For 14 crystals that contain silicon, the table gives elastic constant C11 and Grüneisen parameter as calculated with PET-OMAD-S in UPET.

```
crystal       structure  C11 (GPa)  Grüneisen parameter at 300 K
VSi2             I4/mmm      254.7                           1.6
SrCo2Si2         I4/mmm      209.7                           1.1
SnSiO4           I4_1/a      394.6                           1.3
HfPdRuSi2         I-4m2      274.3                           2.1
Si5Ge3            P-4m2      150.2                           0.5
TiSi2C3           I-4m2      388.3                           0.6
HfNiRuSi2         I-4m2      258.2                           2.0
SiC              P6_3mc      468.9                           0.7
SiO2             P3_221       79.8                           0.3
NbRuSi     half-Heusler      231.4                           2.2
LiCu2Si         Heusler      132.4                           2.0
Co3PdSi4             R3      335.7                           2.1
LaIr2Si2         I4/mmm      294.5                           0.9
Mo3Si             Pm-3n      486.6                           1.6
```

Across the table, the Grüneisen parameter and the elastic constant C11 vary without a clear connection. At the top of the range, NbRuSi reaches a Grüneisen parameter of 2.2. At the bottom stands SiO2 with 0.3. For the 3 crystals that contain ruthenium, the mean Grüneisen parameter comes to 2.1. The other crystals give a mean of 1.2.